For 9 point defects in crystals that contain aluminium I computed the density of states near the Fermi level and maximum atomic spin moment using r2SCAN+rVV10 as implemented in the unnamed plane-wave code. The values are collected below. The crystal structures were relaxed beforehand with r2SCAN, not with the method used here.

```
crystal   crystal structure                                              defect  DOS within 0.4 eV of the Fermi level (states/eV per atom)  max. spin moment of an atom (μB)
VAlCo2              Heusler                        Co vacancy, cell of 31 atoms                                                       0.43                             1.220
TaAlCo2             Heusler                          Ni-doped, cell of 32 atoms                                                       0.20                             1.265
AlCu3Pt4             I4/mmm                          Co-doped, cell of 32 atoms                                                       0.40                             2.004
TiAlCu2             Heusler                           V-doped, cell of 32 atoms                                                       0.43                             2.094
Mn3Al10            P6_3/mmc         middle pair of Ga dopants, cell of 26 atoms                                                       0.39                             2.124
AlFe3                 Fm-3m                          Ru-doped, cell of 32 atoms                                                       0.76                             2.707
V3Al2WC2               P3m1                          Mn-doped, cell of 32 atoms                                                       0.53                             2.753
ThAl8Fe4             I4/mmm  Fe-on-Al antisite (14-fold site), cell of 26 atoms                                                       0.51                             2.857
MnAl                 P4/mmm                          Cd-doped, cell of 32 atoms                                                       0.55                             3.062
```

Where the density of states near the Fermi level is higher, the maximum atomic spin moment tends to be larger too, with some exceptions. The Co vacancy in VAlCo2 does not fit this: its density of states near the Fermi level is higher than that of Mn3Al10 (middle pair of Ga dopants) (0.43 states/eV per atom against 0.39 states/eV per atom), yet its maximum atomic spin moment is smaller (1.220 μB against 2.124 μB). The density of states near the Fermi level ranges from 0.20 states/eV per atom for Ni-doped TaAlCo2 to 0.76 states/eV per atom for Ru-doped AlFe3.